The table lists 19 films that contain hafnium with their surface energy and density of states near the Fermi level. All values were calculated with PBEsol in VASP.

<table>
<tr><th>crystal</th><th>crystal structure</th><th>film</th><th>surface energy (J/m²)</th><th>DOS within 0.2 eV of the Fermi level (states/eV per atom)</th></tr>
<tr><td>HfC(110)</td><td>rock salt</td><td>13.0 Å</td><td>3.9</td><td>0.31</td></tr>
<tr><td>HfTiB2(100)</td><td>Pmn2_1</td><td>6.2 Å</td><td>3.2</td><td>0.62</td></tr>
<tr><td>HfTiN2(010)</td><td>C2/m</td><td>9.3 Å</td><td>2.9</td><td>0.39</td></tr>
<tr><td>HfTi2V2N5(001)</td><td>Immm</td><td>7.5 Å</td><td>2.9</td><td>0.66</td></tr>
<tr><td>Zr2HfN3(001)</td><td>Immm</td><td>14.4 Å</td><td>2.8</td><td>0.37</td></tr>
<tr><td>HfBe2(11-20)</td><td>P6/mmm</td><td>3.8 Å</td><td>2.6</td><td>1.16</td></tr>
<tr><td>Hf3TiN2(010)</td><td>Amm2</td><td>15.0 Å</td><td>2.6</td><td>0.70</td></tr>
<tr><td>HfCoNiSi2(010)</td><td>C2/m</td><td>3.7 Å</td><td>2.4</td><td>0.60</td></tr>
<tr><td>Hf3P2(010)</td><td>Pnma</td><td>7.1 Å</td><td>2.3</td><td>0.70</td></tr>
<tr><td>ZrHfTi2N2(100)</td><td>Cmmm</td><td>10.4 Å</td><td>2.2</td><td>0.68</td></tr>
<tr><td>HfMoAs2(010)</td><td>Imm2</td><td>5.3 Å</td><td>2.2</td><td>0.83</td></tr>
<tr><td>ZrHfSi2(010)</td><td>P2_1/m</td><td>7.5 Å</td><td>2.1</td><td>0.47</td></tr>
<tr><td>HfTiC2(110)</td><td>P4/mmm</td><td>4.5 Å</td><td>2.0</td><td>0.13</td></tr>
<tr><td>Hf3C2N(010)</td><td>Immm</td><td>6.8 Å</td><td>1.9</td><td>0.24</td></tr>
<tr><td>HfN(001)</td><td>rock salt</td><td>9.1 Å</td><td>1.8</td><td>0.45</td></tr>
<tr><td>ZrHf5N6(100)</td><td>C2/m</td><td>6.8 Å</td><td>1.7</td><td>0.34</td></tr>
<tr><td>Hf2SiSn(010)</td><td>P2_1/m</td><td>5.9 Å</td><td>1.6</td><td>0.45</td></tr>
<tr><td>ZrHf2Ti2N5(010)</td><td>Imm2</td><td>8.8 Å</td><td>1.6</td><td>0.46</td></tr>
<tr><td>CaHfZnIr(110)</td><td>F-43m</td><td>7.0 Å</td><td>1.1</td><td>0.65</td></tr>
</table>

No clear link between the density of states near the Fermi level and the surface energy appears in these data. HfC(110) has the highest surface energy, with 3.9 J/m². CaHfZnIr(110) has the lowest, with 1.1 J/m².